### Surface energy, work function and density of states near the Fermi level across films that contain niobium

The table lists surface energy, work function and density of states near the Fermi level for 15 films that contain niobium. All values were calculated with LDA in Quantum ESPRESSO.

```
crystal         crystal structure    film  surface energy (J/m²)  work function (eV)  DOS within 0.2 eV of the Fermi level (states/eV per atom)
NbW(010)                     Cmmm   4.5 Å                   3.05                 4.8                                                       1.19
Ta2NbAl9(100)                C2/m   4.2 Å                   2.46                 4.5                                                       1.13
Nb2W2Mo(100)                 C2/m   6.5 Å                   3.25                 3.8                                                       1.03
TiNbGa2(110)                 Pmmm   6.8 Å                   1.86                 4.7                                                       0.92
NbMo5(010)                   Cmmm  20.0 Å                   3.28                 4.8                                                       0.65
NbWB2(010)                   Amm2   9.6 Å                   4.36                 4.7                                                       0.58
TiNbO4(010)                  Cmmm  13.4 Å                   0.79                 4.5                                                       0.57
NbWO4(100)                   Cmmm  13.9 Å                   1.73                 5.0                                                       0.51
NbW2CN2(11-20)              P-6m2   5.8 Å                   3.47                 4.7                                                       0.49
NbAs2(100)                   C2/m   8.1 Å                   1.73                 4.8                                                       0.47
Ta2NbC3(10-10)              P-3m1  10.8 Å                   3.93                 4.5                                                       0.42
TaNbC2(11-20)                R-3m   6.2 Å                   3.74                 4.4                                                       0.40
Ta2NbCN2(010)                Amm2  18.2 Å                   3.83                 4.7                                                       0.39
NbC(001)                rock salt   4.4 Å                   1.98                 3.7                                                       0.37
NbSiC2(10-10)              P6_3mc   8.3 Å                   1.85                 5.0                                                       0.34
```

No clear trend links the surface energy to the density of states near the Fermi level here.